For 13 crystals of three elements, the densities of states at the Fermi level were calculated with LDA using GPAW, and the results are collected below. Crystal structures were taken from earlier PBE relaxations. Unlike the calculated columns, the mean atomic mass comes from the formula.

```
crystal   structure  DOS at the Fermi level (states/eV per atom)  mean atomic mass (u)
MnCd3O4       Pm-3m                                          0.1                 57.02
SiGe2Pb        P3m1                                          0.2                 95.14
Ta2NbC3       P-3m1                                          0.3                 81.81
Zr3HfN4      P4/mmm                                          0.3                 63.52
Ta2NbSi6       C222                                          0.4                 69.26
Ta2WC3        P-3m1                                          0.4                 96.96
TaSiC2        P-4m2                                          0.5                 58.26
Ni2CuSn     Heusler                                          0.6                 74.91
Ni2AgSn     Heusler                                          0.6                 85.99
Ni2PdSn     Heusler                                          0.6                 85.63
HfMo3N4      P4/mmm                                          0.7                 65.30
NbSiC2        P-4m2                                          0.7                 36.25
FeCoNi         I4mm                                          1.3                 57.82
```

The table shows no clear relation between density of states at the Fermi level and mean atomic mass. The 4 crystals that contain nickel have a mean density of states at the Fermi level of 0.8 states/eV per atom, the others one of 0.4 states/eV per atom. Values of density of states at the Fermi level range from 0.1 states/eV per atom for MnCd3O4 to 1.3 states/eV per atom for FeCoNi.